### Calculated effective hole mass, elastic constant C12, elastic constant C44 and elastic constant C11 of crystals that contain indium

Below we give the effective hole mass, elastic constant C12, elastic constant C44 and elastic constant C11 for 10 crystals that contain indium, as calculated with PBEsol in the unnamed plane-wave code.

<table>
<tr><th>crystal</th><th>hole mass (mₑ)</th><th>C12 (GPa)</th><th>C44 (GPa)</th><th>C11 (GPa)</th></tr>
<tr><td>In2Te5 (I4/m)</td><td>0.3</td><td>3.57</td><td>12</td><td>42.2</td></tr>
<tr><td>AlIn5As3P3 (P3m1)</td><td>0.1</td><td>43.05</td><td>27</td><td>111.6</td></tr>
<tr><td>Ga4In3P7 (R3m)</td><td>0.2</td><td>45.66</td><td>37</td><td>134.6</td></tr>
<tr><td>Mg2InCuS4 (I-42m)</td><td>0.6</td><td>59.27</td><td>30</td><td>81.5</td></tr>
<tr><td>Y2ScInN4 (R3m)</td><td>0.4</td><td>108.29</td><td>95</td><td>343.8</td></tr>
<tr><td>MgIn2O4 (spinel)</td><td>1.4</td><td>111.40</td><td>72</td><td>200.0</td></tr>
<tr><td>YAl2InN4 (P-42m)</td><td>1.3</td><td>130.61</td><td>63</td><td>196.9</td></tr>
<tr><td>Sc2GaIn2N5 (R3m)</td><td>0.4</td><td>133.50</td><td>91</td><td>373.3</td></tr>
<tr><td>Sc3InO6 (R3)</td><td>2.2</td><td>157.91</td><td>78</td><td>309.4</td></tr>
<tr><td>ScAl2InO6 (R3)</td><td>2.0</td><td>167.22</td><td>97</td><td>377.2</td></tr>
</table>

The elastic constant C44 and the elastic constant C11 follow a common trend: where the elastic constant C44 is higher, the elastic constant C11 is usually higher too. One exception is Mg2InCuS4: its elastic constant C44 is higher than that of AlIn5As3P3 (30 GPa against 27 GPa), yet its elastic constant C11 is lower (81.5 GPa against 111.6 GPa). The results do not establish that every crystal here can be made, and some are known only from calculations.